**Density of states near the Fermi level and defect formation energy for a set of silicon vacancies in crystals that contain silicon**

The table below lists the density of states near the Fermi level and defect formation energy of 14 silicon vacancies in crystals that contain silicon. I calculated all values with PBEsol in Quantum ESPRESSO 7.5.

| crystal | crystal structure | defect | DOS within 0.4 eV of the Fermi level (states/eV per atom) | defect formation energy (eV) |
|---|---|---|---|---|
| Si5C3 | Pm | Si vacancy (site 3 of 5), cell of 31 atoms | 0.114 | -0.11 |
| TaSi3C4 | P3m1 | Si vacancy (site 2 of 3), cell of 31 atoms | 0.244 | 5.36 |
| WSi4C5 | R3m | Si vacancy (site 2 of 4), cell of 39 atoms | 0.246 | 6.81 |
| ZrSi2 | Cmcm | Si vacancy (next to 4 Si and 4 Zr), cell of 29 atoms | 0.256 | 1.94 |
| NbSi2C3 | P3m1 | Si vacancy (site 2 of 2), cell of 23 atoms | 0.272 | 5.31 |
| W2MoSi5Ge | I4mm | Si vacancy (site 2 of 5), cell of 35 atoms | 0.282 | 2.22 |
| ZrTi3Si8 | Amm2 | Si vacancy (next to 4 Si and 4 Ti), cell of 35 atoms | 0.301 | 1.55 |
| WMoSi4 | Cmmm | Si vacancy (next to 3 Mo, 5 Si and 2 W), cell of 35 atoms | 0.304 | 3.11 |
| TiWSi4 | F222 | Si vacancy (next to 9 Si, 3 Ti and 2 W), cell of 35 atoms | 0.336 | 1.72 |
| W3Si4Ge2 | Fmm2 | Si vacancy (next to 2 Ge, 3 Si and 5 W), cell of 26 atoms | 0.340 | 2.52 |
| TiNiSi4 | R-3m | Si vacancy (10-fold site), cell of 23 atoms | 0.352 | 1.45 |
| FePtSi4 | R-3m | Si vacancy (3-fold site), cell of 23 atoms | 0.474 | 2.39 |
| Ba3Al2Si2 | Immm | Si vacancy, cell of 34 atoms | 0.612 | 2.01 |
| Ti2SiC | Pmm2 | Si vacancy, +0.8% biaxial strain in the (001) plane, cell of 31 atoms | 0.702 | 2.10 |

Sorting the table by defect formation energy does not bring the density of states near the Fermi level values into any recognizable order. Of all entries, the Si vacancy in Ti2SiC has the highest density of states near the Fermi level, at 0.702 states/eV per atom, and the Si vacancy in Si5C3 the lowest, at 0.114 states/eV per atom. All defects here are neutral. Their energies refer to atoms exchanged with the pure elements.